The table below lists the calculated distance to the site's neighbours and density of states near the Fermi level of 7 point defects in crystals that contain sulfur. All values were obtained with PBEsol in VASP 6.6.1.

```
crystal    crystal structure                            defect  mean distance to neighbours (Å)  DOS within 0.4 eV of the Fermi level (states/eV per atom)
HfSnSe2S2                  –                   12.5% Cl, sheet                             2.78                                                       0.10
TaSnS4                     –  Y-doped, sheet, cell of 36 atoms                             2.71                                                       0.27
HfTeS                      –                     25% Br, sheet                             2.76                                                       0.33
GaCuS2                  R-3m        Sn-doped, cell of 28 atoms                             2.64                                                       0.35
Mo4Te5S3                   –                     10% As, sheet                             2.56                                                       0.40
NbWSeS3                    –                     25% Cl, sheet                             2.48                                                       0.40
NiS2                    Pa-3        Sn-doped, cell of 24 atoms                             2.61                                                       0.67
```

The spread in density of states near the Fermi level is bounded by HfSnSe2S2 with 12.5% Cl, at 0.10 states/eV per atom, and Sn-doped NiS2, at 0.67 states/eV per atom. A larger distance to the site's neighbours usually goes along with a lower density of states near the Fermi level, although the pattern is not strict. The trend fails for Sn-doped NiS2 against NbWSeS3 with 25% Cl: Sn-doped NiS2 leads in distance to the site's neighbours (2.61 Å against 2.48 Å), but its density of states near the Fermi level is higher (0.67 states/eV per atom against 0.40 states/eV per atom).